### Calculated density of states near the Fermi level, outward shift of the neighbours and maximum shift of a host atom of point defects in crystals that contain titanium

The following data cover 11 point defects in crystals that contain titanium. For each crystal they give the density of states near the Fermi level, outward shift of the neighbours and maximum shift of a host atom, calculated with r2SCAN in VASP 6.6.1.

```
crystal    crystal structure                                               defect  DOS within 0.4 eV of the Fermi level (states/eV per atom)  mean outward shift of neighbours (Å)  max. shift of a host atom (Å)
HfTi2NbO8               Pmmm  O vacancy (next to 1 Nb and 2 Ti), cell of 35 atoms                                                       0.22                                 -0.09                            0.4
YTiGe                 P4/nmm                          Y vacancy, cell of 23 atoms                                                       0.97                                  0.01                            0.2
TiOsP                  P-62m                         Os vacancy, cell of 26 atoms                                                       0.54                                 -0.03                            0.2
ZrTiNbN3                I4mm                         Nb vacancy, cell of 29 atoms                                                       0.31                                  0.05                            0.1
TiSb2                 I4/mcm                         Sb vacancy, cell of 23 atoms                                                       0.53                                  0.07                            0.1
TiBe12                I4/mmm          Be vacancy (12-fold site), cell of 25 atoms                                                       0.21                                  0.01                            0.1
Ti3Ir                  Pm-3n                  Ir-on-Ti antisite, cell of 32 atoms                                                       1.11                                 -0.02                            0.0
HfTiN2                  Pmmn                  Hf-on-Ti antisite, cell of 32 atoms                                                       0.34                                  0.01                            0.0
TiW2CN2                P-6m2                   W-on-Ti antisite, cell of 24 atoms                                                       0.14                                 -0.01                            0.0
TiMo3CN3                P3m1    Ti-on-Mo antisite (site 3 of 3), cell of 32 atoms                                                       0.34                                 -0.01                            0.0
TiTa2NbC4                R3m    Ti-on-Ta antisite (site 2 of 2), cell of 32 atoms                                                       0.31                                 -0.01                            0.0
```

Of the crystals listed, the Sb vacancy in TiSb2 has the largest outward shift of the neighbours, at 0.07 Å. The smallest outward shift of the neighbours belongs to the O vacancy in HfTi2NbO8, at -0.09 Å. Within this table, the maximum shift of a host atom and the outward shift of the neighbours show no evident correlation.